# Calculated mean nearest-neighbour distance, band gap, density of states near the Fermi level and energy above the bulk of sheets that contain sulfur

Listed here are 7 sheets that contain sulfur together with their mean nearest-neighbour distance, band gap, density of states near the Fermi level and energy above the bulk, as calculated in SIESTA 5.4.2 at the vdW-DF-C09 level.

```
crystal,form,mean nearest-neighbour distance (Å),band gap (eV),DOS within 0.2 eV of the Fermi level (states/eV per atom),energy above the bulk (J/m²)
NbTeS,single layer,2.59,0.000,1.164,0.54
TaSeS,4 layers,2.51,0.000,0.787,0.55
TaS2,4 layers,2.47,0.000,0.745,0.54
NbMoS4,single layer,2.43,0.000,0.508,0.57
NbSn3S8,single layer,2.54,0.000,0.353,0.47
LuVS6,2 layers,2.30,0.000,0.291,0.52
HfTeS,3 layers,2.65,0.000,0.215,0.42
```

Where the density of states near the Fermi level is higher, the energy above the bulk is usually higher too, although the relation is not strict. Compare NbTeS and NbMoS4: the density of states near the Fermi level is higher for NbTeS (1.164 states/eV per atom as opposed to 0.508 states/eV per atom), yet the energy above the bulk of NbTeS is lower, at 0.54 J/m² against 0.57 J/m². The energy above the bulk is highest for NbMoS4, at 0.57 J/m², and lowest for HfTeS, at 0.42 J/m².